Crystals that contain arsenic with their computed Poisson's ratio, density and band gap

For 19 crystals that contain arsenic, the table gives the Poisson's ratio, density and band gap. These are calculated values, obtained with PBE in VASP. The mean atomic mass is not a calculated result. It follows directly from the chemical formula.

```
crystal,structure,Poisson's ratio,mean atomic mass (u),density (g/cm³),band gap (eV)
GaIn5As6,Cm,0.2748,91.11,5.29,0.000
In3AsPN,Cm,0.2967,77.39,5.50,0.000
Ga4SbAsP2,R3m,0.2479,67.19,4.70,0.000
In4As3P,I-42m,0.2785,89.38,5.15,0.000
Al6As3PN2,P31m,0.2722,37.14,3.44,0.000
ZnGeAs2,I-42d,0.2427,71.96,5.08,0.000
RuAs4,P2_1/c,0.2505,80.15,6.89,0.000
In3As2P,I-4m2,0.2793,87.55,5.09,0.000
GaAs,zinc blende,0.2267,72.32,5.05,0.155
Al2Ga2SbAs2P,Cm,0.2431,62.00,4.21,0.164
Al2Ga2SbAs2P,Amm2,0.2436,62.00,4.21,0.272
Al2BAs3,P3m1,0.2450,48.26,3.93,0.311
Ga3AlAs4,P3m1,0.2381,66.98,4.69,0.408
OsAsP,Pmn2_1,0.2096,98.71,10.14,0.733
Li2Zn2AsP,P-4m2,0.1932,41.76,4.13,0.962
K2NaAlAs2,Ibam,0.2297,46.34,2.75,1.022
K2Ca2AsP,P4mm,0.2974,44.04,2.22,1.472
CaNbAsO6,P312,0.3021,33.77,4.34,2.300
LaAsO4,I4_1/amd,0.3473,46.30,5.00,3.808
```

The highest Poisson's ratio in the table belongs to LaAsO4, at 0.3473. At the other end, Li2Zn2AsP has the lowest Poisson's ratio, at 0.1932. There is no clear trend linking the mean atomic mass to the Poisson's ratio in this set. The mean atomic mass barely separates K2NaAlAs2 from LaAsO4, 46.34 u against 46.30 u, while the Poisson's ratio does: 0.2297 for K2NaAlAs2 and 0.3473 for LaAsO4.